## The layer spacing and minimum direct gap of sheets that contain cadmium

Here we collect the layer spacing and minimum direct gap of 8 sheets that contain cadmium. Every value was calculated with PBE+D3(BJ), using the unnamed plane-wave code.

```
crystal                               form  layer spacing (Å)  minimum direct gap (eV)
CdMoTeO6                          2 layers               9.11                     3.20
CaCdI4                            4 layers               6.91                     2.51
MgCdI4                            2 layers               6.86                     2.54
CdBr2     turned 180°, Br over a deeper Br               6.33                     3.06
CaCdBr4                           3 layers               6.31                     3.27
CdCl2                             2 layers               5.89                     3.76
MgCdCl4                           3 layers               5.87                     4.04
ZnCd3Se4                          3 layers               4.79                     1.16
```

In this table, the minimum direct gap and the layer spacing show no clear relation to each other. No crystal here goes above the minimum direct gap of MgCdCl4, which is 4.04 eV, or below that of ZnCd3Se4, which is 1.16 eV.